Comparison of films that contain magnesium by minimum direct gap, ionisation energy and electron affinity

For 11 films that contain magnesium, the minimum direct gap, ionisation energy and electron affinity given below were calculated with PBE in GPAW 26.7.0.

| crystal | crystal structure | film | minimum direct gap (eV) | ionisation energy (eV) | electron affinity (eV) |
|---|---|---|---|---|---|
| Mg2PBr(11-20) | R3m | 8.5 Å | 1.3 | 5.22 | 4.020 |
| MgSiO3(100) | C2/m | 18.8 Å | 4.6 | 7.70 | 3.261 |
| La2MgTiO6(010) | P2_1/c | 8.5 Å | 3.1 | 5.72 | 2.693 |
| MgTiO3(001) | C2/m | 17.8 Å | 2.2 | 7.99 | 5.770 |
| SrMgTeSe(11-20) | R3m | 4.3 Å | 2.1 | 4.75 | 2.640 |
| Na2MgZnSb2(100) | – | 9 Å, Mg at the surface | 0.3 | 3.45 | 3.109 |
| MgS(10-10) | P6_3mc | 3.5 Å | 1.1 | 4.73 | 3.585 |
| MgSiN2(11-20) | R3m | 4.6 Å | 1.4 | 5.03 | 3.760 |
| Mg3ZnO4(110) | P4/mmm | 10.7 Å | 2.8 | 4.87 | 2.486 |
| Mg3Br4F2(100) | I4/mmm | 15.7 Å | 3.5 | 7.32 | 3.825 |
| Mg3Si3Se2O7(001) | – | 7 Å, Se at the surface | 1.1 | 4.90 | 3.863 |

No crystal in the table exceeds MgSiO3(100) in minimum direct gap, at 4.6 eV, and none falls below Na2MgZnSb2(100), at 0.3 eV. Ordered by ionisation energy, the crystals fall roughly into the same order of minimum direct gap. One departure from this trend concerns Mg2PBr(11-20) and Mg3ZnO4(110). Although the ionisation energy of Mg2PBr(11-20) is higher (5.22 eV versus 4.87 eV), its minimum direct gap is smaller (1.3 eV versus 2.8 eV). Of the crystals listed, 5 contain oxygen. Their minimum direct gap averages 2.8 eV, that of the others 1.6 eV.